### Gap between filled and empty levels and maximum atomic spin moment in point defects in crystals that contain titanium

This table covers 11 point defects in crystals that contain titanium. For each, it gives the gap between filled and empty levels and maximum atomic spin moment. We calculated them with HSEsol in the unnamed plane-wave code. The geometries come from an earlier relaxation with PBE.

| crystal | crystal structure | defect | gap between filled and empty levels (eV) | max. spin moment of an atom (μB) |
|---|---|---|---|---|
| TiO2 | Pnnm | N-doped, −1.5% biaxial strain in the (100) plane, cell of 48 atoms | 2.316 | 0.6 |
| Ba4Ti2PtO10 | Cmce | Nb-doped, cell of 34 atoms | 1.922 | 0.4 |
| Ti4Bi2O11 | C2/m | Sn-doped, cell of 34 atoms | 1.445 | 0.1 |
| HfTiO4 | C2/m | Hf vacancy, cell of 35 atoms | 1.280 | 0.5 |
| ZrTiPb2O6 | Pmm2 | In-doped, cell of 30 atoms | 1.167 | 0.2 |
| Ti2MnNiO6 | R3 | Mn vacancy, cell of 39 atoms | 1.111 | 4.0 |
| ZrTiS4 | Pmmn | Fe-doped, cell of 24 atoms | 0.675 | 3.4 |
| Mg2TiO4 | spinel | Mg vacancy, cell of 27 atoms | 0.404 | 0.4 |
| MgTiO3 | R-3 | Sb-doped, cell of 40 atoms | 0.000 | 0.1 |
| BaSrTi2O6 | P4mm | Ti vacancy (6-fold site), cell of 29 atoms | 0.000 | 0.6 |
| BaTiO3 | R3m | Ti interstitial, cell of 36 atoms | 0.000 | 0.7 |

In this set, the gap between filled and empty levels does not follow the maximum atomic spin moment in any clear way.